Listed here are 7 films with (11-20) faces with their surface energy, ionisation energy and band gap. I obtained every value from r2SCAN calculations run in the unnamed code.

| crystal | crystal structure | film | surface energy (J/m²) | ionisation energy (eV) | band gap (eV) |
|---|---|---|---|---|---|
| Mg2ZnCdO4(11-20) | P3m1 | 5.0 Å | 1.206 | 5.7 | 2.1 |
| Ga2In2AsN3(11-20) | R3m | 8.9 Å | 0.791 | 4.8 | 0.2 |
| In4AsP3(11-20) | R3m | 6.3 Å | 0.717 | 5.3 | 0.9 |
| Ga4InP5(11-20) | R3m | 3.9 Å | 0.646 | 5.8 | 2.2 |
| AlInSbAs(11-20) | P3m1 | 4.3 Å | 0.469 | 5.6 | 1.9 |
| Zn3HgS4(11-20) | P3m1 | 3.9 Å | 0.321 | 6.3 | 2.7 |
| AmRbO2F2(11-20) | R-3m | 4.2 Å | 0.265 | 4.1 | 0.9 |

Of all entries, Zn3HgS4(11-20) shows the highest ionisation energy (6.3 eV) and AmRbO2F2(11-20) the lowest (4.1 eV). Crystals with a larger band gap mostly have a higher ionisation energy as well. The tendency does not hold for AmRbO2F2(11-20) and Ga2In2AsN3(11-20). Although AmRbO2F2(11-20) has the larger band gap, 0.9 eV compared with 0.2 eV, its ionisation energy of 4.1 eV is lower than the 4.8 eV of Ga2In2AsN3(11-20).